For 14 crystals of space group R3, the effective hole mass and band gap were calculated with GPAW at the PBEsol level. The results are given in the table. The calculations were based on structures relaxed in advance with PBE. The column for the mean atomic mass is given by the formula and does not depend on the calculations.

```
crystal,hole mass (mₑ),mean atomic mass (u),band gap (eV)
InB2P3,0.34,38,0.424
GaIn2BiSe6,0.57,98,0.645
Li2TaNbS6,0.71,48,0.733
Li2NbPS6,1.30,33,0.874
TaNbAg2O6,1.78,59,1.928
Ti2AgSbO6,1.52,42,2.131
Nb2PbO6,2.16,54,2.495
Ta2PbO6,2.38,74,2.780
ScBBi2O6,1.37,57,2.858
Li2TiWO6,1.88,34,2.886
ScAl2BiO6,1.60,40,2.895
MgZnSiGeO6,2.62,29,3.294
Mg2TiSiO6,1.63,22,3.382
Mg2SiGeO6,2.12,25,4.240
```

Crystals with a larger effective hole mass tend to have a larger band gap as well. Not every pair fits. For Ta2PbO6 the effective hole mass is 2.38 mₑ and the band gap is 2.780 eV. For Mg2TiSiO6 they are 1.63 mₑ and 3.382 eV. The band gap of Ta2PbO6 is smaller, although its effective hole mass is larger. The mean band gap is 2.889 eV for the 10 crystals that contain oxygen and 0.669 eV for those that do not.

As a rule, smaller band gaps are calculated with PBEsol than are measured.